Volume per atom, formation energy and density of states near the Fermi level for crystals that contain tantalum

For each of 10 crystals that contain tantalum, the table gives volume per atom, formation energy and density of states near the Fermi level. These are PBE+D3(BJ) results obtained with GPAW.

| crystal | structure | volume per atom (Å³) | formation energy (eV/atom) | DOS within 0.2 eV of the Fermi level (states/eV per atom) |
|---|---|---|---|---|
| TiTaSnS6 | P3m1 | 19.690 | -1.01 | 0.272 |
| Ta2PdS6 | C2/m | 18.673 | -0.96 | 0.143 |
| TiTaSe4 | P-6m2 | 21.230 | -0.90 | 0.581 |
| Ta2PdSe2S4 | C2/m | 19.508 | -0.86 | 0.181 |
| ScTaTe2Se2 | P-6m2 | 24.687 | -0.72 | 0.888 |
| TaNbTe2Se2 | P-6m2 | 23.190 | -0.58 | 1.054 |
| HfTaTe4 | P2/m | 26.560 | -0.56 | 0.511 |
| TaReTe2S2 | P-6m2 | 19.951 | -0.55 | 0.601 |
| TaPtTe4 | P2/m | 25.824 | -0.21 | 0.604 |
| TaBi2SbCl2 | P-6m2 | 23.936 | -0.17 | 0.447 |

- Crystals with a larger volume per atom mostly have a higher formation energy as well.
- One exception: ScTaTe2Se2, with volume per atom 24.687 Å³, has a formation energy of -0.72 eV/atom, while TaReTe2S2, with volume per atom 19.951 Å³, has -0.55 eV/atom. So ScTaTe2Se2 has the larger volume per atom but its formation energy is lower.
- The volume per atom of HfTaTe4, 26.560 Å³, is the largest in the table. That of Ta2PdS6, 18.673 Å³, is the smallest.